In this example, VASP and r2SCAN were used to calculate the electron affinity and band gap for 7 films with (001) faces, and the results are collected in the table below.

| crystal | crystal structure | film | electron affinity (eV) | band gap (eV) |
|---|---|---|---|---|
| C(001) | Ia-3 | 8.9 Å, H-capped | 0.538 | 3.0 |
| SiGe(001) | C2/c | 4.8 Å, H-capped | 2.929 | 2.1 |
| Cs2Se(001) | Pnma | 5.3 Å | 0.603 | 1.7 |
| Si3Sn(001) | Cmcm | 8.0 Å, H-capped | 3.430 | 1.4 |
| HfSe2(001) | P2_1/c | 9.9 Å | 4.245 | 1.3 |
| GaAlN2(001) | – | 8 Å, Ga at the surface | 3.027 | 1.2 |
| RuTe2(001) | Pa-3 | 12.8 Å | 4.492 | 0.5 |

Among these crystals, C(001) has the largest band gap (3.0 eV). The smallest value, 0.5 eV, is found for RuTe2(001). As a general pattern, the electron affinity tends to be smaller where the band gap is larger. Some crystals may not follow it. Exceptions do occur, such as SiGe(001) compared with Cs2Se(001). With 2.1 eV against 1.7 eV, SiGe(001) has the larger band gap, but its electron affinity (2.929 eV) is larger than that of Cs2Se(001) (0.603 eV).